Calculated values of density of states near the Fermi level, degree of spin polarisation near the Fermi level and maximum atomic spin moment for crystals that contain cobalt

We calculated the density of states near the Fermi level, degree of spin polarisation near the Fermi level and maximum atomic spin moment of 11 crystals that contain cobalt with PBE, running SIESTA, and the values are set out in the table below. Relaxation of the crystal structures had been carried out earlier, with PBEsol. The column with the mean atomic mass did not come from the calculations but from the formulas.

| crystal | DOS within 0.2 eV of the Fermi level (states/eV per atom) | mean atomic mass (u) | degree of spin polarisation (%) | max. spin moment of an atom (μB) |
|---|---|---|---|---|
| Co2NiPd (Pmmm) | 1.147 | 71 | 76.65 | 1.77 |
| Sc2CoGeN4 (P-6m2) | 0.455 | 35 | 74.38 | 1.68 |
| CoNi2Cu (P-6m2) | 1.130 | 60 | 70.11 | 1.68 |
| Y2MnCoO6 (P-6m2) | 0.431 | 39 | 68.74 | 3.60 |
| FeCoPt (P3m1) | 1.137 | 103 | 68.73 | 2.76 |
| FeCo (P2/c) | 0.896 | 57 | 64.16 | 2.63 |
| Co5CuPt2 (P3m1) | 0.864 | 94 | 61.55 | 1.86 |
| MnCo4Ni3 (P-4m2) | 0.886 | 58 | 37.78 | 3.00 |
| Co5NiIr2 (C2/m) | 1.211 | 92 | 36.17 | 1.79 |
| Al3Co2 (R-3m) | 0.679 | 40 | 24.22 | 0.61 |
| Mn3Co5 (P3m1) | 1.366 | 57 | 7.08 | 1.45 |

The highest degree of spin polarisation near the Fermi level in the table was that of Co2NiPd, 76.65 %, and the lowest was that of Mn3Co5, 7.08 %. No clear relation between the degree of spin polarisation near the Fermi level and the density of states near the Fermi level appeared in this table. The crystals Y2MnCoO6 and FeCoPt had nearly the same degree of spin polarisation near the Fermi level, 68.74 % and 68.73 %, but clearly different values of the density of states near the Fermi level: 0.431 states/eV per atom and 1.137 states/eV per atom.